Calculations with r2SCAN, run in VASP, provide the mean nearest-neighbour distance and density of the 10 crystals that contain germanium below. Unlike the other columns, the mean atomic mass follows directly from the formula, not from the calculations.

```
crystal       structure  mean nearest-neighbour distance (Å)  density (g/cm³)  mean atomic mass (u)
Ge5Se4S            Immm                                 2.77              5.5                 71.11
Ga2GeSe           I-42d                                 2.46              5.1                 72.76
Ge3SeS2          I4/mmm                                 2.67              4.9                 60.16
SiGe7                Cm                                 2.43              5.0                 67.06
ZrTi9Ge6           Amm2                                 2.60              6.1                 59.86
Ge3C              P-4m2                                 2.17              5.6                 57.48
YTaSiGe          Pmc2_1                                 2.62              8.4                 92.64
Ge3Sn4             C2/m                                 2.83              6.5                 98.96
Si8Ge2SnC            C2                                 2.22              3.6                 41.72
Ge2Sb2Te3SeS         Cm                                 2.66              5.4                 98.07
```

The table shows a tendency for the mean atomic mass to be higher when the mean nearest-neighbour distance is larger. Compared with Ga2GeSe, Ge3SeS2 has a larger mean nearest-neighbour distance (2.67 Å against 2.46 Å) and still a mean atomic mass that is lower (60.16 u against 72.76 u). A further exception involves Ge5Se4S and YTaSiGe: Ge5Se4S has the larger mean nearest-neighbour distance (2.77 Å against 2.62 Å), yet its mean atomic mass of 71.11 u is lower than the 92.64 u of YTaSiGe. The mean nearest-neighbour distance ranges from 2.17 Å for Ge3C to 2.83 Å for Ge3Sn4. Compare Ge3SeS2 and Ge2Sb2Te3SeS. Their mean nearest-neighbour distances almost agree, 2.67 Å against 2.66 Å, but their mean atomic masses differ clearly, 60.16 u against 98.07 u.